## Table of band gaps for crystals that contain indium

I used ABINIT with PBE to calculate the band gaps of 7 crystals that contain indium. The table collects the results. I had relaxed the crystal structures with PBE+D3(BJ) before these calculations. No calculation was needed for the mean atomic mass, since the formula fixes it.

```
crystal	mean atomic mass (u)	band gap (eV)
GaInSe2 (R3m)	85.62	0.34
InS (P-6m2)	73.44	0.75
InAgCl2F2 (P4mm)	55.26	0.00
In2Te3 (P3m1)	122.49	0.00
GaInS2 (R3m)	62.17	0.92
In2PN (P-6m2)	68.66	0.00
InAgI4 (P2/m)	121.71	0.51
```

There is no clear tendency linking the band gap with the mean atomic mass among these crystals.